**Calculation of electron affinity, surface energy, band gap and ionisation energy for films that contain gallium**

Calculations were carried out with VASP at the PBE level for 8 films that contain gallium. The electron affinity, surface energy, band gap and ionisation energy obtained are listed below.

| crystal | crystal structure | film | electron affinity (eV) | surface energy (J/m²) | band gap (eV) | ionisation energy (eV) |
|---|---|---|---|---|---|---|
| GaP(11-20) | R-3m | 3.9 Å | 4.306 | 0.667 | 0.7 | 5.0 |
| GaAs(11-20) | wurtzite | 10.1 Å | 4.008 | 0.480 | 1.1 | 5.1 |
| GaIn2P3(100) | I-4m2 | 4.1 Å | 3.866 | 0.484 | 1.5 | 5.4 |
| GaBiO3(001) | C2/m | 13.8 Å | 3.189 | 0.321 | 1.9 | 5.1 |
| Al2Ga3P5(100) | I-4m2 | 3.9 Å | 3.741 | 0.621 | 2.0 | 5.8 |
| Ga2SiGeO7(010) | Cm | 12.2 Å | 5.308 | 1.369 | 1.9 | 7.2 |
| GaInN2(100) | Pmn2_1 | 5.1 Å | 4.744 | 1.351 | 0.5 | 5.3 |
| Al4GaAs4P(11-20) | R3m | 6.0 Å | 4.974 | 0.748 | 0.4 | 5.4 |

A tendency is observed for the electron affinity to be larger where the surface energy is higher. Not every pair fits. For Al2Ga3P5(100) the surface energy is 0.621 J/m² and the electron affinity is 3.741 eV. For GaAs(11-20) they are 0.480 J/m² and 4.008 eV. The electron affinity of Al2Ga3P5(100) is smaller, although its surface energy is higher. The highest surface energy in the table is found for Ga2SiGeO7(010) (1.369 J/m²), and the lowest for GaBiO3(001) (0.321 J/m²).